The table below gives the mean nearest-neighbour distance, formation energy and density of states near the Fermi level of 8 crystals that contain rhenium, calculated with PBE+D3(BJ) in VASP 6.6.1. The column of mean atomic mass follows directly from each formula rather than from the calculations.

| crystal | mean atomic mass (u) | mean nearest-neighbour distance (Å) | formation energy (eV/atom) | DOS within 0.2 eV of the Fermi level (states/eV per atom) |
|---|---|---|---|---|
| Re2SeS3 (Pm) | 91.26 | 2.4099 | -0.403 | 0.3 |
| Re2SeS3 (P3m1) | 91.26 | 2.4147 | -0.313 | 0.8 |
| ReMoSe4 (Cm) | 99.67 | 2.5134 | -0.404 | 0.4 |
| Re2Te2SeS (P3m1) | 123.11 | 2.5425 | -0.012 | 0.8 |
| HfReTe2S2 (P3m1) | 114.00 | 2.5746 | -0.551 | 0.8 |
| ReTeSe (P-3m1) | 130.93 | 2.5812 | 0.070 | 0.8 |
| TaReTeSe3 (P3m1) | 121.95 | 2.5873 | -0.319 | 0.8 |
| ReMoTe4 (Cm) | 132.09 | 2.6904 | -0.051 | 0.4 |

On the whole, a larger mean nearest-neighbour distance goes with a higher mean atomic mass. HfReTe2S2 is an exception: its mean nearest-neighbour distance is larger than that of Re2Te2SeS (2.5746 Å against 2.5425 Å), yet its mean atomic mass is lower (114.00 u against 123.11 u). At 2.6904 Å, the mean nearest-neighbour distance of ReMoTe4 is the largest in the table. The mean nearest-neighbour distance of Re2SeS3 (Pm), at 2.4099 Å, is the smallest.